**Calculated density, Young's modulus and maximum zone-centre phonon frequency without LO shift of crystals of four elements**

The following table gives density, Young's modulus and maximum zone-centre phonon frequency without LO shift for 15 crystals of four elements. These are calculated values, obtained with UPET at the PET-OMAD-S level. The mean atomic mass is not a calculated result: it follows directly from the chemical formula.

| crystal | structure | density (g/cm³) | Young's modulus (GPa) | mean atomic mass (u) | max. phonon at Γ, no LO shift (cm⁻¹) |
|---|---|---|---|---|---|
| Al2B3P4N | Cm | 2.439 | 70.6 | 22.43 | 1947.6 |
| ZrSi2GeO8 | Pm | 5.116 | 362.4 | 29.00 | 878.5 |
| Al2Ga2P3N | Pm | 3.507 | 124.0 | 37.54 | 569.4 |
| TiMoCN | R3m | 7.200 | 407.7 | 42.46 | 696.4 |
| TiNbSiC | R3m | 5.657 | 165.6 | 45.22 | 665.9 |
| SiGePbN4 | I2_12_12_1 | 6.948 | 160.2 | 51.99 | 861.6 |
| Ti3Al6CuPt2 | Imm2 | 7.088 | 158.6 | 63.27 | 349.0 |
| AlGa2In3As6 | Cm | 5.225 | 74.6 | 80.03 | 337.6 |
| NbW2CN2 | C2 | 13.402 | 515.1 | 83.44 | 660.3 |
| Hf2TiIrSi4 | Pm | 9.594 | 157.4 | 88.68 | 436.3 |
| Hf2Si2PI | P4mm | 8.084 | 106.1 | 95.17 | 357.9 |
| MgSnPbSe3 | P3m1 | 6.491 | 65.3 | 97.85 | 226.7 |
| Cd3HgTeSe3 | P3m1 | 6.297 | 37.4 | 112.79 | 185.0 |
| ZnPtTeSe | P4/mmm | 9.686 | 88.0 | 116.76 | 188.9 |
| La2CdPtGe2 | P-6m2 | 8.607 | 93.8 | 121.76 | 221.2 |

Al2B3P4N shows the highest maximum zone-centre phonon frequency without LO shift in the table, at 1947.6 cm⁻¹, whilst Cd3HgTeSe3 shows the lowest, at 185.0 cm⁻¹. On the whole, crystals with a higher maximum zone-centre phonon frequency without LO shift have a lower mean atomic mass. This does not hold for every pair. SiGePbN4 has the higher maximum zone-centre phonon frequency without LO shift (861.6 cm⁻¹ against 569.4 cm⁻¹ for Al2Ga2P3N), yet its mean atomic mass is higher: 51.99 u against 37.54 u. For the 5 entries that contain nitrogen, the mean maximum zone-centre phonon frequency without LO shift is 947.1 cm⁻¹. The remaining entries have a mean of 384.7 cm⁻¹.